Calculated maximum gap near the Fermi level, distance to the site's neighbours and change in volume per atom of point defects in crystals that contain aluminium

The table lists the maximum gap near the Fermi level, distance to the site's neighbours and change in volume per atom of 16 point defects in crystals that contain aluminium, calculated with PBEsol in VASP 6.6.1.

| crystal | crystal structure | defect | max. gap near the Fermi level (eV) | mean distance to neighbours (Å) | change in volume (%) |
|---|---|---|---|---|---|
| AlIn2AsP2 | P3m1 | Te-doped, cell of 24 atoms | 0.59 | 2.827 | 2.484 |
| AlSb | Cmc2_1 | 12.5% Te, +0.5% biaxial strain in the (11-20) plane | 0.77 | 2.766 | 0.574 |
| LaAlO3 | I4/mcm | 12.5% Ba | 3.67 | 2.751 | 0.885 |
| Al5As4P | R3m | Cd-doped, cell of 30 atoms | 0.99 | 2.589 | 1.111 |
| AlGa2In3P6 | P3m1 | Cd-doped, cell of 36 atoms | 0.65 | 2.535 | 0.936 |
| AlGaInSb3 | Imm2 | 6.67% Ge | 0.21 | 2.534 | -1.652 |
| Al2GaIn2P5 | R3m | S-doped, cell of 30 atoms | 0.65 | 2.480 | 0.232 |
| Al2InAsP2 | P3m1 | Si-doped, cell of 24 atoms | 0.72 | 2.417 | 0.711 |
| AlGaAsP | P3m1 | Si-doped, cell of 36 atoms | 0.84 | 2.400 | -0.076 |
| AlGa2P3 | P3m1 | Zn-doped, cell of 48 atoms | 1.39 | 2.346 | -0.224 |
| GaAlP2 | P3m1 | O-doped, cell of 36 atoms | 0.48 | 2.187 | -2.256 |
| AlGaIn2N4 | I-4 | As-doped, cell of 32 atoms | 0.53 | 2.143 | 0.057 |
| GaAlN2 | P3m1 | 25% O, +0.5% biaxial strain in the (0001) plane | 0.89 | 2.027 | 3.667 |
| AlN | wurtzite | 25% C | 2.32 | 2.001 | 4.282 |
| AlPO4 | C222_1 | Zn-doped, cell of 24 atoms | 5.23 | 1.903 | 0.778 |
| AlBPN | R3m | O-doped, cell of 28 atoms | 0.48 | 1.745 | -0.148 |

The distance to the site's neighbours ranges from 1.745 Å for O-doped AlBPN to 2.827 Å for Te-doped AlIn2AsP2. Between the distance to the site's neighbours and the change in volume per atom there is no clear relation in this data. Mean distance to the site's neighbours: 1.979 Å for the 4 crystals that contain nitrogen, 2.478 Å for the rest.